For 7 crystals of space group P-3m1, the degree of spin polarisation near the Fermi level, net spin moment per atom and density of states near the Fermi level were calculated with WC in SIESTA. The results follow. The column of mean atomic mass derives from composition alone.

| crystal | degree of spin polarisation (%) | net moment per atom (μB) | mean atomic mass (u) | DOS within 0.2 eV of the Fermi level (states/eV per atom) |
|---|---|---|---|---|
| CoNi2 | 73 | 1.002 | 59 | 1.165 |
| CaMn2Bi2 | 56 | 1.832 | 114 | 0.948 |
| Mn4Sn2CN | 47 | 0.887 | 60 | 0.794 |
| ZrCrN2 | 47 | 0.590 | 43 | 0.342 |
| CaMn2Sb2 | 44 | 1.724 | 79 | 1.114 |
| ZrVN2 | 20 | 0.252 | 43 | 0.588 |
| Cr4Sn2CN | 11 | 0.500 | 59 | 0.712 |

Crystals with a higher degree of spin polarisation near the Fermi level tend to have a larger net spin moment per atom as well. Compare Mn4Sn2CN and CaMn2Sb2. The degree of spin polarisation near the Fermi level is higher for Mn4Sn2CN (47 %) than for CaMn2Sb2 (44 %), while the net spin moment per atom is smaller for Mn4Sn2CN (0.887 μB) than for CaMn2Sb2 (1.724 μB).